## Crystals of space group C2/m, with calculated density of states near the Fermi level and formation energy

The data cover 10 crystals of space group C2/m. Their density of states near the Fermi level and formation energy were computed in GPAW 26.7.0 at the PBE level. No calculation was needed for the mean atomic mass. The formula determines it.

```json
[
  {"crystal": "Al4Cu", "mean atomic mass (u)": 34.29, "DOS within 0.2 eV of the Fermi level (states/eV per atom)": 0.35, "formation energy (eV/atom)": -0.0535},
  {"crystal": "Ba2TiRuO6", "mean atomic mass (u)": 51.96, "DOS within 0.2 eV of the Fermi level (states/eV per atom)": 0.28, "formation energy (eV/atom)": -2.2204},
  {"crystal": "Al5Ir", "mean atomic mass (u)": 54.52, "DOS within 0.2 eV of the Fermi level (states/eV per atom)": 0.33, "formation energy (eV/atom)": -0.3016},
  {"crystal": "Fe4Ni", "mean atomic mass (u)": 56.41, "DOS within 0.2 eV of the Fermi level (states/eV per atom)": 0.96, "formation energy (eV/atom)": 0.0131},
  {"crystal": "MgAg2", "mean atomic mass (u)": 80.02, "DOS within 0.2 eV of the Fermi level (states/eV per atom)": 0.27, "formation energy (eV/atom)": -0.1376},
  {"crystal": "Ni3Ag2Sn2", "mean atomic mass (u)": 89.89, "DOS within 0.2 eV of the Fermi level (states/eV per atom)": 0.64, "formation energy (eV/atom)": 0.0518},
  {"crystal": "AlIn6", "mean atomic mass (u)": 102.27, "DOS within 0.2 eV of the Fermi level (states/eV per atom)": 0.46, "formation energy (eV/atom)": 0.0589},
  {"crystal": "SiGePb2", "mean atomic mass (u)": 128.78, "DOS within 0.2 eV of the Fermi level (states/eV per atom)": 0.39, "formation energy (eV/atom)": 0.2536},
  {"crystal": "IrTe2", "mean atomic mass (u)": 149.14, "DOS within 0.2 eV of the Fermi level (states/eV per atom)": 0.22, "formation energy (eV/atom)": -0.2942},
  {"crystal": "NbW4", "mean atomic mass (u)": 165.65, "DOS within 0.2 eV of the Fermi level (states/eV per atom)": 0.40, "formation energy (eV/atom)": -0.0534}
]
```

A higher density of states near the Fermi level tends to go with a higher formation energy. The rule does not hold for every pair. Against the trend, the formation energy of Fe4Ni is lower than that of SiGePb2, at 0.0131 eV/atom against 0.2536 eV/atom. This holds although the density of states near the Fermi level of Fe4Ni is higher, at 0.96 states/eV per atom against 0.39 states/eV per atom. SiGePb2 has the highest formation energy, with 0.2536 eV/atom. Ba2TiRuO6 has the lowest, with -2.2204 eV/atom.